For 7 crystals of space group P4/nmm that contain oxygen, the band gap on the k-point mesh, maximum atomic spin moment, volume per atom and formation energy were calculated with PBE+U using VASP 6.6.1, and the results are given below. Gaps under 0.1 eV are given as zero.

```
crystal    gap on the k-point mesh (eV)  max. spin moment of an atom (μB)  volume per atom (Å³)  formation energy (eV/atom)
MnCu2SiO5                           0.0                              4.33                  11.0                      −1.828
BaScFe2O5                           1.8                              4.14                  12.9                      −2.503
Cd2FeGeO5                           0.3                              3.73                  13.5                      −1.682
CrCu2GeO5                           0.0                              2.90                  11.3                      −1.506
Li2NiOF2                            3.9                              1.75                   8.8                      −2.514
Li2VSiO5                            2.4                              1.03                  10.4                      −2.775
NaLaVO4                             1.8                              0.98                  13.3                      −2.937
```

Crystals with a larger maximum atomic spin moment mostly had a higher formation energy as well. One exception was MnCu2SiO5: its maximum atomic spin moment was larger than that of CrCu2GeO5 (4.33 μB against 2.90 μB), yet its formation energy was lower (−1.828 eV/atom against −1.506 eV/atom). At 4.33 μB, MnCu2SiO5 showed the largest maximum atomic spin moment of the table. NaLaVO4 showed the smallest maximum atomic spin moment, at 0.98 μB.